The table lists density of states near the Fermi level and substitution energy for 10 tungsten-doped crystals, calculated with PBE in Quantum ESPRESSO.

```
crystal    crystal structure                     defect  DOS within 0.4 eV of the Fermi level (states/eV per atom)  substitution energy (eV)
Zr2HfN3               I4/mmm  W-doped, cell of 30 atoms                                                       0.33                      3.70
ZrHfTi2N4               Cmmm  W-doped, cell of 32 atoms                                                       0.43                      3.36
Hf2NbN3                P-3m1  W-doped, cell of 24 atoms                                                       0.35                      2.43
TaNb3N4                P-6m2  W-doped, cell of 32 atoms                                                       0.09                      1.52
TaVC2                   R-3m  W-doped, cell of 28 atoms                                                       0.45                      1.51
TaNbRu2               P4/mmm  W-doped, cell of 32 atoms                                                       0.87                      1.22
TaP                  WC type  W-doped, cell of 36 atoms                                                       0.18                      0.88
VO2                 P4_2/mnm  W-doped, cell of 24 atoms                                                       0.47                      0.74
TiNbCo4                F-43m  W-doped, cell of 24 atoms                                                       1.53                      0.72
ZrAl                 WC type  W-doped, cell of 36 atoms                                                       0.98                      0.68
```

In most pairs, the crystal with the higher density of states near the Fermi level has the lower substitution energy. W-doped ZrHfTi2N4 and W-doped TaP go against this. The density of states near the Fermi level is 0.43 states/eV per atom for W-doped ZrHfTi2N4 and 0.18 states/eV per atom for W-doped TaP, while the substitution energy is 3.36 eV for W-doped ZrHfTi2N4 and 0.88 eV for W-doped TaP, so W-doped ZrHfTi2N4 has the higher substitution energy despite its higher density of states near the Fermi level. Another case that does not fit is W-doped Zr2HfN3 compared with W-doped TaNb3N4. With 0.33 states/eV per atom, W-doped Zr2HfN3 has a higher density of states near the Fermi level than W-doped TaNb3N4 with 0.09 states/eV per atom, and still the substitution energy of W-doped Zr2HfN3 (3.70 eV) is higher than that of W-doped TaNb3N4 (1.52 eV). Here the defects carry no charge, and their energies refer to exchange of atoms with the pure elements.